### Calculated formation energy and minimum direct gap of crystals that contain bismuth

This table gives calculated values, not measured ones: the formation energy and minimum direct gap of 9 crystals that contain bismuth, obtained with HSE06 in VASP. The mean atomic mass column derives from the formula of each crystal, not from the calculations.

| crystal | formation energy (eV/atom) | mean atomic mass (u) | minimum direct gap (eV) |
|---|---|---|---|
| Si2Bi2O7 (Fd-3m) | −1.8603 | 53.28 | 4.61 |
| NbBiO4 (I4_1/a) | −2.1755 | 60.98 | 4.37 |
| AlBiO3 (R3c) | −2.1344 | 56.79 | 4.22 |
| Bi2SeO6 (Ccce) | −0.9931 | 65.88 | 3.61 |
| Pb2Bi2O7 (Fd-3m) | −0.9590 | 85.85 | 3.21 |
| NbRuBi (half-Heusler) | −0.2762 | 134.32 | 2.24 |
| LaBiTeO2 (I4mm) | −2.0336 | 101.50 | 1.83 |
| SrAgBiSe3 (P2_1/m) | −0.9431 | 106.90 | 1.58 |
| Sr2ZnBiP (P2_1/m) | −0.9292 | 96.11 | 0.80 |

The largest minimum direct gap belongs to Si2Bi2O7 (4.61 eV), the smallest to Sr2ZnBiP (0.80 eV). Where the mean atomic mass is higher, the minimum direct gap is mostly smaller. Counter to this tendency, the minimum direct gap of NbRuBi (2.24 eV) is larger than that of Sr2ZnBiP (0.80 eV), even though the mean atomic mass of NbRuBi is higher (134.32 u vs 96.11 u). Among the 6 crystals that contain oxygen, the mean minimum direct gap is 3.64 eV, against 1.54 eV for all other entries.